Using VASP 6.6.1 with G0W0@PBE, we obtained the band gaps of 7 crystals that contain selenium, listed in the table below. Structures used here come from earlier relaxations with PBEsol. The mean atomic mass column is computed from the chemical formula alone.

| crystal | structure | mean atomic mass (u) | band gap (eV) |
|---|---|---|---|
| SnSe2 | I-42d | 92 | 1.87 |
| Cs2Se | antifluorite | 115 | 3.26 |
| LiCoSeO | R3m | 40 | 1.03 |
| MgScSe2I | I-4m2 | 71 | 3.17 |
| MgHgTeSe | R3m | 108 | 0.88 |
| RbLiSe | P4/nmm | 57 | 3.99 |
| Zn2TeSe | P-4m2 | 84 | 1.81 |

In these data, the mean atomic mass does not follow the band gap in any clear way. RbLiSe reaches the largest band gap in the table (3.99 eV), while MgHgTeSe has the smallest (0.88 eV).